Below are the density and volume per atom of 6 crystals of space group Cm. These were computed, not measured. We used PBE as run in SIESTA. The mean atomic mass in the table followed directly from each formula.

\begin{tabular}{lrrr}
\hline
crystal & density (g/cm³) & volume per atom (Å³) & mean atomic mass (u) \\
\hline
AlGa4InP6 & 3.8 & 22.08 & 50.54 \\
CrAlB3 & 4.0 & 9.19 & 22.28 \\
Y2SiGeO7 & 4.2 & 13.94 & 35.50 \\
AlGa3SbAs3 & 4.7 & 25.79 & 72.83 \\
ScAl2In3N6 & 5.2 & 14.06 & 43.95 \\
ZrTaNbGa9 & 8.2 & 16.66 & 82.72 \\
\hline
\end{tabular}

AlGa3SbAs3 had the largest volume per atom in the table, 25.79 Å³. CrAlB3 had the smallest, 9.19 Å³. A larger volume per atom generally went with a higher mean atomic mass. This was a tendency, not a strict rule.

The tendency failed for AlGa4InP6 and ZrTaNbGa9. AlGa4InP6 had a larger volume per atom (22.08 Å³ against 16.66 Å³). But its mean atomic mass of 50.54 u was lower than the 82.72 u of ZrTaNbGa9. The mean volume per atom was 21.51 Å³ for the 3 crystals that contain gallium. It was 12.40 Å³ for all other crystals.